For 6 crystals of space group R-3m that contain oxygen, the lattice parameter c and volume per atom were calculated with PW91 using GPAW, and the results are collected in the following table.

```
crystal  c (Å)  volume per atom (Å³)
KScO2    18.40                  13.9
NaScO2   16.40                  11.9
MgPtO2   18.33                  11.6
CoPtO2   17.90                  10.6
MgZnO2   14.77                   9.8
LiGaO2   14.70                   9.3
```

In most cases, a crystal with a larger volume per atom also has a larger lattice parameter c. For NaScO2 and MgPtO2 the tendency does not hold. With 11.9 Å³, the volume per atom of NaScO2 is larger than the 11.6 Å³ of MgPtO2, yet its lattice parameter c, 16.40 Å, is smaller than 18.33 Å. Among these crystals, the largest volume per atom belongs to KScO2 (13.9 Å³) and the smallest volume per atom to LiGaO2 (9.3 Å³). As a rule, volumes calculated with PW91 are slightly too large, which leads to densities that are slightly too low.